Table of change in volume per atom and substitution energy for aluminium-doped crystals that contain selenium

Listed here are the change in volume per atom and substitution energy of 17 aluminium-doped crystals that contain selenium. All values were obtained from PET-OMat-S+D3(BJ) calculations run in UPET.

| crystal | crystal structure | defect | change in volume (%) | substitution energy (eV) |
|---|---|---|---|---|
| CdSe | zinc blende | Al-doped, cell of 32 atoms | -1.136 | -0.32 |
| ZrSn2Se5S | P3m1 | Al-doped, cell of 36 atoms | -1.615 | -0.44 |
| PtSnSe2S2 | P3m1 | Al-doped, cell of 24 atoms | -2.843 | -1.09 |
| Ga3InSe2S2 | P3m1 | Al-doped, cell of 32 atoms | -1.216 | -0.86 |
| InSe | P-6m2 | Al-doped, cell of 32 atoms | -0.989 | -0.31 |
| GaIn3Se2S2 | P3m1 | Al-doped, −3% biaxial strain in the (0001) plane, cell of 32 atoms | 0.029 | -0.24 |
| GaInSe2 | P3m1 | Al-doped, cell of 32 atoms | -0.106 | -0.23 |
| WMoSe4 | P-6m2 | Al-doped, cell of 24 atoms | 0.911 | 2.35 |
| Cd2HgSeS2 | P3m1 | Al-doped, cell of 24 atoms | -1.910 | -1.52 |
| Mg3Te2Se | Imm2 | Al-doped, cell of 30 atoms | -0.509 | 1.64 |
| InCdAgSe3 | Cm | Al-doped, cell of 36 atoms | -0.988 | -0.43 |
| Mo4Se7S | P3m1 | Al-doped, cell of 36 atoms | 0.622 | 2.35 |
| PtSn2Se6 | P-3m1 | Al-doped, cell of 36 atoms | -1.512 | -0.77 |
| Ga4TeSeS2 | P3m1 | Al-doped, cell of 32 atoms | -0.116 | -0.48 |
| WSe2 | P6_3/mmc | Al-doped, cell of 24 atoms | 0.766 | 2.05 |
| MoSe2 | P6_3/mmc | Al-doped, +3% biaxial strain in the (0001) plane, cell of 24 atoms | -0.442 | 2.06 |
| Sn2SeS3 | P3m1 | Al-doped, cell of 24 atoms | -2.708 | -0.67 |

On the whole, substitution energy increases along with change in volume per atom: where the change in volume per atom is larger, the substitution energy is usually higher too. Exceptions exist, such as Al-doped Ga4TeSeS2 compared with Al-doped InSe. The change in volume per atom of Al-doped Ga4TeSeS2 (-0.116 %) is larger than that of Al-doped InSe (-0.989 %), but its substitution energy (-0.48 eV) is lower than -0.31 eV. A mean substitution energy of 2.25 eV is obtained for the 3 crystals that contain molybdenum, compared with -0.26 eV for the others.

Neutral defects are assumed throughout, and atoms added or removed are exchanged with the pure elements.